Films with (10-10) faces: calculated minimum direct gap, electron affinity and ionisation energy

The table below gives the minimum direct gap, electron affinity and ionisation energy for 18 films with (10-10) faces. All values were obtained from HSE06@PBE calculations carried out in GPAW 26.7.0. Prior to these calculations, the crystal structures were relaxed with PBEsol.

```
crystal,crystal structure,film,minimum direct gap (eV),electron affinity (eV),ionisation energy (eV)
Ba3Cl5F(10-10),–,"14 Å, F at the surface",6.234,1.6,7.8
SiC(10-10),wurtzite,"13.3 Å, H-capped",3.969,1.9,5.5
AlN(10-10),wurtzite,5.4 Å,3.904,2.8,6.6
Al6SeC3S2(10-10),–,"10 Å, Al at the surface",2.427,2.9,5.3
ZnS(10-10),wurtzite,6.6 Å,3.586,3.2,6.8
SiGe(10-10),wurtzite,"10.2 Å, H-capped",1.471,3.3,4.8
AlSb(10-10),wurtzite,15.1 Å,1.633,3.6,5.1
AlP(10-10),wurtzite,6.7 Å,2.932,3.6,6.2
ZnSe(10-10),wurtzite,13.8 Å,2.645,3.7,6.3
InP(10-10),wurtzite,7.2 Å,1.833,3.7,5.6
Zn2CdSe3(10-10),P6_3mc,7.1 Å,2.406,3.8,6.2
CdTe(10-10),wurtzite,15.8 Å,1.843,3.8,5.7
SiO2(10-10),P3_221,11.4 Å,4.499,4.2,8.7
Si5Se2O8(10-10),–,"7 Å, Se at the surface",2.559,4.3,6.8
CdSe(10-10),–,"11 Å, Se at the surface",1.935,4.3,6.2
MgZn5O6(10-10),P31m,14.6 Å,3.152,4.6,7.7
LiGaS2(10-10),P-3m1,15.3 Å,2.417,4.6,6.9
GaInO3(10-10),P6_3/mmc,11.5 Å,2.663,4.7,7.2
```

Values of the minimum direct gap span the interval between 1.471 eV, found for SiGe(10-10), and 6.234 eV, found for Ba3Cl5F(10-10). The minimum direct gap and the ionisation energy are positively correlated: where the minimum direct gap is larger, the ionisation energy is usually higher too. This trend is not without exceptions. SiC(10-10) has a larger minimum direct gap than LiGaS2(10-10) (3.969 eV against 2.417 eV), yet its ionisation energy is lower (5.5 eV against 6.9 eV).